This memo reports maximum gap near the Fermi level and distance to the site's neighbours for 18 point defects in crystals that contain tin. All values come from HSE06 calculations in the unnamed plane-wave code.

```
crystal,crystal structure,defect,max. gap near the Fermi level (eV),mean distance to neighbours (Å)
CaSnO3,R-3,"Pb-doped, cell of 40 atoms",4.256,2.1705
Sr2SnO4,Cmce,"V-doped, cell of 28 atoms",3.161,1.9442
SiSn6O8,F-43m,16.7% Ge,2.382,1.8673
SnS2,Fd-3m,25% Si,1.756,2.3394
Cd2SnO4,Pbam,"Ga-doped, cell of 28 atoms",1.567,2.1591
SnO2,rutile,6.25% Se,1.543,2.4476
Cu2ZnSnS4,I-4,"Na-doped, cell of 32 atoms",1.519,2.5834
BaAu2SnS4,C222_1,"Pb-doped, cell of 32 atoms",1.333,2.5291
SiGe4SnN8,I-4,"In-doped, cell of 28 atoms",1.324,2.0974
ZnAg2SnS4,I-42m,"Pb-doped, cell of 32 atoms",0.955,2.5086
GeSn4Te5,I4,"Pb-doped, cell of 40 atoms",0.910,3.1854
Cu2ZnSnSe4,I-4,"Li-doped, cell of 40 atoms",0.871,2.5087
Sn2PbTeSe2,P2_1,"Au-doped, cell of 24 atoms",0.781,3.1320
Sn3TeSe8,–,"Bi-doped, sheet, cell of 36 atoms",0.771,2.9228
ZnSnP2,I-42d,25% Te,0.740,2.8517
ZnSnAs2,I-42d,"Pb-doped, cell of 32 atoms",0.508,2.6907
Si6Ge3Sn,Imm2,"Ga-doped, cell of 30 atoms",0.427,2.4226
ZnIn2SnAs4,I-42m,"Te-doped, cell of 32 atoms",0.373,2.8415
```

The maximum gap near the Fermi level ranges from 0.373 eV for Te-doped ZnIn2SnAs4 up to 4.256 eV for Pb-doped CaSnO3. Crystals with a larger distance to the site's neighbours mostly have a smaller maximum gap near the Fermi level.

One exception is Pb-doped GeSn4Te5 compared with Ga-doped Si6Ge3Sn. Its distance to the site's neighbours is larger (3.1854 Å against 2.4226 Å), while its maximum gap near the Fermi level is larger (0.910 eV against 0.427 eV). Crystals that contain oxygen, 5 in all, average 2.582 eV in maximum gap near the Fermi level, against 0.944 eV for the remainder. Pb-doped CaSnO3 and Ga-doped Cd2SnO4 share almost the same distance to the site's neighbours (2.1705 Å, 2.1591 Å) and still differ clearly in maximum gap near the Fermi level (4.256 eV, 1.567 eV).